# Maximum gap near the Fermi level and distance to the site's neighbours across a set of point defects in crystals that contain germanium

The values in this table were calculated, not taken from elsewhere: maximum gap near the Fermi level and distance to the site's neighbours for 10 point defects in crystals that contain germanium, from PBEsol runs in VASP 6.6.1.

```
crystal     crystal structure                      defect  max. gap near the Fermi level (eV)  mean distance to neighbours (Å)
KAlGeO4                  P31c                    16.7% Si                                 3.7                           1.6394
ZrHfGe2O8               I-4m2  Sb-doped, cell of 36 atoms                                 2.5                           1.9418
SiGeO4                 I4_1md  Sb-doped, cell of 36 atoms                                 2.1                           2.0321
K2Hg3Ge2S8                 C2                    6.25% Cl                                 1.1                           2.2623
Si2GeSnO8                  Pm                     12.5% F                                 1.0                           2.1942
Si5GeN8                   I-4                     12.5% S                                 0.9                           2.1822
GeSnO4                 Pmn2_1  Sb-doped, cell of 24 atoms                                 0.4                           2.0365
SiGe                    I-4m2   P-doped, cell of 30 atoms                                 0.3                           2.3761
Si7Ge                    Pmm2  Ga-doped, cell of 32 atoms                                 0.3                           2.3811
Si4Ge5Sn                   Cm  Bi-doped, cell of 30 atoms                                 0.2                           2.7298
```

There was a general tendency for a larger maximum gap near the Fermi level to go with a smaller distance to the site's neighbours. One exception was K2Hg3Ge2S8 with 6.25% Cl: its maximum gap near the Fermi level was larger than that of Sb-doped GeSnO4 (1.1 eV against 0.4 eV), yet its distance to the site's neighbours was larger (2.2623 Å against 2.0365 Å). I split the table into the 5 crystals that contain oxygen and the remainder. The mean distance to the site's neighbours was 1.9688 Å for the first group and 2.3863 Å for the second.